Listed below are 15 films with (11-20) faces together with their ionisation energy and electron affinity, as obtained from calculations with PBE in Quantum ESPRESSO 7.5. Prior to these calculations, the structures had been relaxed with PBEsol.

```
crystal            crystal structure                    film  ionisation energy (eV)  electron affinity (eV)
LaYO3(11-20)                    P3m1                   5.7 Å                   3.825                    1.39
Y2O3(11-20)                    P-3m1                   7.3 Å                   4.333                    1.60
MgO(11-20)                  P6_3/mmc                   8.7 Å                   5.267                    2.19
BN(11-20)                   wurtzite                   7.6 Å                   6.631                    2.64
HfSiC2(11-20)                    R3m                   8.2 Å                   3.764                    2.98
MgZnTe2(11-20)                   R3m                   8.8 Å                   5.496                    3.34
MgZnO2(11-20)                      –  8 Å, Zn at the surface                   5.478                    3.49
CdTe(11-20)                 wurtzite                   9.2 Å                   5.354                    3.64
Zr2AuIrSn2(11-20)                R3m                   4.5 Å                   4.096                    3.94
LiSbTe2(11-20)                  R-3m                   8.5 Å                   4.598                    3.99
BiSb(11-20)                      R3m                   8.9 Å                   4.289                    4.17
NiTeSe(11-20)                   P3m1                   3.7 Å                   4.311                    4.25
VN(11-20)                   wurtzite                   5.9 Å                   4.427                    4.41
Si3C(11-20)                     P3m1                   8.4 Å                   4.630                    4.54
InN(11-20)                         –  7 Å, In at the surface                   5.352                    4.81
```

No clear relation between ionisation energy and electron affinity can be seen in this table.